## Calculated mean nearest-neighbour distance, band gap, density and lattice parameter c for crystals of space group Cm that contain oxygen

The mean nearest-neighbour distance, band gap, density and lattice parameter c given below were computed for 9 crystals of space group Cm that contain oxygen at the RPBE level, with SIESTA 5.4.2 used for all runs.

```
crystal,mean nearest-neighbour distance (Å),band gap (eV),density (g/cm³),c (Å)
Zn2CdO3,2.056,0.501,5.66,8.1351
Mg3ZnCd2O6,2.060,1.294,4.45,8.1188
MgZn3Cd2O6,2.055,0.785,5.25,8.1104
MgZnCdO3,2.059,1.102,4.85,8.1006
Hf2TiSnO8,2.033,2.883,6.42,7.9482
Hf2WMoO10,1.902,0.712,6.63,7.1901
Ta3VN4O4,1.907,1.182,7.34,6.6677
Lu2HfSiO7,1.869,4.606,6.84,5.2579
Y2HfSiO7,1.875,4.859,4.95,5.2573
```

A larger band gap mostly goes together with a smaller lattice parameter c in this table. Exceptions exist, such as Mg3ZnCd2O6 compared with Hf2WMoO10. The band gap of Mg3ZnCd2O6 (1.294 eV) is larger than that of Hf2WMoO10 (0.712 eV), but its lattice parameter c (8.1188 Å) is larger than 7.1901 Å.

This is also observed for Hf2TiSnO8 and Ta3VN4O4. Here, Hf2TiSnO8 is found to have the larger band gap of the two (2.883 eV, against 1.182 eV for Ta3VN4O4), but a lattice parameter c of 7.9482 Å, which is larger than the 6.6677 Å of Ta3VN4O4. Of the crystals listed, 4 contain hafnium. Their mean band gap is 3.265 eV, against 0.973 eV for the remainder.

Calculations of this type do not establish that the crystals can be made, and a number of them exist only on paper.